Below are calculated minimum direct gap, density and mean nearest-neighbour distance for 15 crystals that contain oxygen. The method throughout is MS-PBEl, and the code is VASP 6.6.1. Keep in mind that the mean atomic mass is fixed by the formula and is not an output of the calculations.

| crystal | structure | minimum direct gap (eV) | mean atomic mass (u) | density (g/cm³) | mean nearest-neighbour distance (Å) |
|---|---|---|---|---|---|
| SrBi2O6 | P-31m | 1.7 | 67 | 6.6 | 2.1905 |
| Hf3SnO8 | Immm | 3.1 | 65 | 8.6 | 2.0837 |
| CsYO2 | P6_3/mmc | 1.8 | 63 | 5.0 | 2.4337 |
| Sr2CuAuO4 | C2/m | 1.5 | 62 | 6.6 | 2.1038 |
| YAgO2 | P6_3/mmc | 3.1 | 57 | 5.7 | 2.1167 |
| CaGaAsO | P6_3mc | 1.7 | 50 | 4.3 | 2.1436 |
| YCuO2 | P6_3/mmc | 2.9 | 46 | 4.9 | 1.9469 |
| AlAgO2 | P6_3/mmc | 2.8 | 42 | 6.2 | 1.9766 |
| Ge3SnO8 | Immm | 1.5 | 39 | 6.2 | 1.9072 |
| Ga2O3 | R-3c | 3.1 | 37 | 6.3 | 1.9425 |
| Nb2MoO8 | Cmm2 | 2.0 | 37 | 4.3 | 1.8358 |
| ScZnGaO4 | R3m | 2.6 | 35 | 5.0 | 1.9854 |
| TiO2 | P4_2/mnm | 2.2 | 27 | 4.1 | 1.9625 |
| Al2O3 | R-3c | 6.6 | 20 | 3.9 | 1.8682 |
| MgO2 | Pa-3 | 4.6 | 19 | 3.2 | 1.7154 |

- No crystal in the table has a density above that of Hf3SnO8 (8.6 g/cm³) or below that of MgO2 (3.2 g/cm³).
- Crystals with a higher density tend to have a higher mean atomic mass as well, though this is a tendency and not a strict rule.
- Take Ga2O3 (density 6.3 g/cm³, mean atomic mass 37 u) and CsYO2 (density 5.0 g/cm³, mean atomic mass 63 u). The first has the higher density, but its mean atomic mass is lower, which goes against the trend.
- Although the atoms of CsYO2 are heavier, it is the less dense of the two because they take up more room, with a volume per atom of 21.160 Å³ against 9.908 Å³ for Ga2O3. Density is the mean atomic mass divided by the volume per atom, so this fully accounts for it.
- We see the same kind of break with Ge3SnO8 and CaGaAsO too. For density, Ge3SnO8 has 6.2 g/cm³ and CaGaAsO has 4.3 g/cm³, so the density of Ge3SnO8 is higher. For mean atomic mass, however, Ge3SnO8 has 39 u and CaGaAsO has 50 u, which means the mean atomic mass of Ge3SnO8 is lower.
- The volume per atom of CaGaAsO is 19.508 Å³, against 10.302 Å³ for Ge3SnO8. That is why CaGaAsO is the less dense of the two even though its atoms are heavier, as density is mean atomic mass divided by volume per atom.